Below are the formation energy, density of states near the Fermi level and mean nearest-neighbour distance of 6 crystals that contain palladium, obtained from vdW-DF3-opt1 calculations in Quantum ESPRESSO 7.5.

```
crystal               formation energy (eV/atom)  DOS within 0.2 eV of the Fermi level (states/eV per atom)  mean nearest-neighbour distance (Å)
Pd2Si (antifluorite)                      -0.598                                                      0.591                                 2.46
TaPd (P4/nmm)                             -0.370                                                      0.579                                 2.69
AlPd7 (Fm-3m)                             -0.318                                                      1.339                                 2.75
InPd5 (P-62m)                             -0.311                                                      0.804                                 2.78
TaPd (R-3m)                               -0.155                                                      0.832                                 2.84
TaPd (CsCl type)                          -0.022                                                      1.272                                 2.77
```

Crystals with a larger mean nearest-neighbour distance tend to have a higher formation energy as well. InPd5 is an exception: its mean nearest-neighbour distance is larger than that of TaPd (CsCl type) (2.78 Å against 2.77 Å), yet its formation energy is lower (-0.311 eV/atom against -0.022 eV/atom). With a mean nearest-neighbour distance of 2.78 Å, InPd5 nearly matches TaPd (CsCl type) at 2.77 Å, yet the formation energy differs markedly, -0.311 eV/atom against -0.022 eV/atom. A mean formation energy of -0.182 eV/atom is found for the 3 crystals that contain tantalum, compared with -0.409 eV/atom for all others.